# Table of maximum shift of a host atom and outward shift of the neighbours for zinc vacancies in crystals that contain oxygen

Each row gives the calculated maximum shift of a host atom and outward shift of the neighbours for one of 16 zinc vacancies in crystals that contain oxygen. The calculations used PBEsol, run in VASP.

\begin{tabular}{lrrrr}
\hline
crystal & crystal structure & defect & max. shift of a host atom (Å) & mean outward shift of neighbours (Å) \\
\hline
Mg3Zn3Se5O & R3 & Zn vacancy (site 1 of 3), cell of 23 atoms & 0.24 & -0.1 \\
ZnBe3O4 & I-42m & Zn vacancy, +0.5\% biaxial strain in the (001) plane, cell of 39 atoms & 0.06 & 0.0 \\
ZnNi3O4 & R-3m & Zn vacancy, cell of 31 atoms & 0.12 & 0.1 \\
Zn2GeO4 & I-42d & Zn vacancy, cell of 27 atoms & 0.11 & 0.1 \\
ZnGeO3 & R3c & Zn vacancy, cell of 39 atoms & 0.12 & 0.1 \\
Zn2Al3GaO8 & R-3m & Zn vacancy, cell of 27 atoms & 0.11 & 0.1 \\
ZnCdSn2O6 & R3 & Zn vacancy, cell of 39 atoms & 0.15 & 0.1 \\
Mg3ZnO4 & C2/m & Zn vacancy, cell of 31 atoms & 0.12 & 0.1 \\
ZnCr2O4 & spinel & Zn vacancy, cell of 27 atoms & 0.13 & 0.1 \\
ZnCdSnO4 & Imma & Zn vacancy, cell of 27 atoms & 0.15 & 0.1 \\
ScZnGaO4 & R3m & Zn vacancy, cell of 27 atoms & 0.19 & 0.2 \\
MgZn2CdO4 & Cm & Zn vacancy (site 1 of 2), cell of 31 atoms & 0.28 & 0.2 \\
MgZn4O5 & R3m & Zn vacancy (site 1 of 4), cell of 29 atoms & 0.24 & 0.2 \\
MgZn5O6 & Cm & Zn vacancy (site 5 of 5), cell of 35 atoms & 0.31 & 0.2 \\
MgZn4Cd3O8 & P3m1 & Zn vacancy (site 1 of 2), cell of 31 atoms & 0.30 & 0.3 \\
MgZnCd2O4 & Amm2 & Zn vacancy, cell of 31 atoms & 0.44 & 0.4 \\
\hline
\end{tabular}

Of all entries, the Zn vacancy in MgZnCd2O4 has the largest maximum shift of a host atom, at 0.44 Å. The Zn vacancy in ZnBe3O4 has the smallest, at 0.06 Å. Crystals with a larger maximum shift of a host atom tend to have a larger outward shift of the neighbours as well. The trend does not hold for the Zn vacancy in Mg3Zn3Se5O against the Zn vacancy in ZnNi3O4. Although the Zn vacancy in Mg3Zn3Se5O has a larger maximum shift of a host atom, 0.24 Å compared with 0.12 Å, its outward shift of the neighbours of -0.1 Å is smaller than the 0.1 Å of the Zn vacancy in ZnNi3O4.